The table below lists the mean nearest-neighbour distance and ionisation energy of 10 films with (100) faces, which I calculated with r2SCAN in the unnamed code.

| crystal | crystal structure | film | mean nearest-neighbour distance (Å) | ionisation energy (eV) |
|---|---|---|---|---|
| Cd4HgTe4Se(100) | Imm2 | 4.5 Å | 2.699 | 5.62 |
| Pb3O4(100) | Pbam | 6.8 Å | 2.211 | 6.42 |
| PbO2(100) | Pbcn | 7.6 Å | 2.107 | 8.03 |
| ZrHfO4(100) | P2_1 | 5.1 Å | 1.999 | 7.63 |
| Si2Ge3C(100) | Imm2 | 3.6 Å | 1.994 | 5.21 |
| Ba2Cu2O3(100) | C2/m | 19.4 Å | 1.984 | 3.47 |
| ScHfTaO6(100) | P4_2nm | 9.6 Å | 1.952 | 8.09 |
| TaZn2N3(100) | Cmc2_1 | 14.6 Å | 1.941 | 5.75 |
| SrO2(100) | – | 10 Å, O at the surface | 1.820 | 4.25 |
| LaTaSi2O8(100) | I-4m2 | 3.4 Å | 1.718 | 6.91 |

The lowest ionisation energy belonged to Ba2Cu2O3(100) (3.47 eV) and the highest ionisation energy to ScHfTaO6(100) (8.09 eV). Plotting the ionisation energy against the mean nearest-neighbour distance for these crystals gave no clear pattern. Similar mean nearest-neighbour distance did not mean similar ionisation energy here: ZrHfO4(100) and Ba2Cu2O3(100) had 1.999 Å and 1.984 Å, but 7.63 eV and 3.47 eV.